### Calculated formation energy and shear modulus for crystals that contain niobium

Below are the formation energy and shear modulus of 16 crystals that contain niobium, all calculated with MACE-MPA-0 in MACE 0.3.16.

| crystal | structure | formation energy (eV/atom) | shear modulus (GPa) |
|---|---|---|---|
| ScNbSn2O6 | Amm2 | −2.39 | 29.02 |
| TiNbMo2 | Heusler | −0.10 | 36.36 |
| Ba2NbBiO6 | Fm-3m | −2.57 | 43.77 |
| Ba3Nb2PbO9 | P-3m1 | −2.71 | 44.79 |
| YNbNi2Sn2 | R3m | −0.49 | 60.34 |
| TaNbGa2O8 | I-4m2 | −2.41 | 73.03 |
| Ta3Nb4P7 | C2/m | −0.64 | 74.91 |
| Ti2TaNbO8 | Immm | −2.96 | 78.01 |
| LiNbO3 | cubic perovskite | −2.46 | 82.26 |
| Ta2NbSb | Ama2 | −0.17 | 83.62 |
| Nb6CN2 | P-31c | −0.74 | 92.44 |
| ZrNbSi2 | Pm | −0.75 | 97.77 |
| Zr3HfNbN5 | Imm2 | −1.62 | 109.37 |
| TaNbVN3 | Pm | −0.97 | 130.97 |
| Ta3Nb2N5 | Cm | −1.09 | 172.46 |
| TaNb7C8 | P2/m | −0.56 | 181.94 |

No clear link shows up between the formation energy and the shear modulus in this set.